Calculated maximum atomic spin moment and volume per atom for crystals of space group Pmmn

Here are 15 crystals of space group Pmmn with their maximum atomic spin moment and volume per atom. The values were calculated with PBE, using VASP 6.6.1. Only the mean atomic mass is not a calculated value here. It is taken from the formula of each crystal.

```
crystal       max. spin moment of an atom (μB)  mean atomic mass (u)  volume per atom (Å³)
Rb3NiPb4                                   0.0                142.99                  41.1
Rb2KCoPb4                                  1.4                137.22                  40.1
TaMn                                       2.6                117.94                  15.7
RbK5NiBi5                                  0.0                115.38                  42.1
Lu3Ga4Cd2Ni2                               0.0                104.18                  18.9
Hf3Cr2Ga6                                  0.0                 96.16                  16.3
NiPd                                       0.8                 82.56                  13.3
Zr2HfMn2Ge6                                2.0                 82.42                  17.0
Zr3Mn2Ge6                                  2.1                 74.48                  17.1
Ti3Ga6Ni2                                  0.0                 61.76                  14.8
Mn2Co6As2P                                 3.0                 58.57                  12.0
CrNi3                                      0.9                 57.02                  11.0
SrCo8P5                                    0.0                 51.00                  12.3
K3NiSi4                                    0.1                 36.04                  28.1
ScVBC                                      0.0                 29.68                  11.4
```

The 4 crystals that contain manganese have a mean maximum atomic spin moment of 2.4 μB, the others one of 0.3 μB. I could not find any clear connection between the maximum atomic spin moment and the volume per atom in these crystals.